Volume per atom, formation energy and maximum zone-centre phonon frequency without LO shift across crystals of the CsCl type that contain nickel

We calculate the volume per atom, formation energy and maximum zone-centre phonon frequency without LO shift of 7 crystals of the CsCl type that contain nickel with PET-OMat-S in UPET 0.3.1 and collect the values in the table below. The mean atomic mass is not a result of the calculations but follows from the formula.

```
crystal  volume per atom (Å³)  formation energy (eV/atom)  max. phonon at Γ, no LO shift (cm⁻¹)  mean atomic mass (u)
NiW                      13.5                       0.326                                  45.7                121.27
NiPd                     13.2                       0.064                                 209.1                 82.56
GaNi                     12.4                      -0.353                                 202.1                 64.21
NiCu                     11.2                       0.077                                 264.6                 61.12
FeNi                     11.4                       0.082                                 222.6                 57.27
MnNi                     12.4                      -0.068                                 243.1                 56.82
NiSi                     11.2                      -0.279                                 223.0                 43.39
```

The maximum zone-centre phonon frequency without LO shift and the volume per atom largely move in opposite directions. MnNi breaks the pattern relative to FeNi. Its maximum zone-centre phonon frequency without LO shift is higher (243.1 cm⁻¹ against 222.6 cm⁻¹), and still its volume per atom is larger (12.4 Å³ against 11.4 Å³).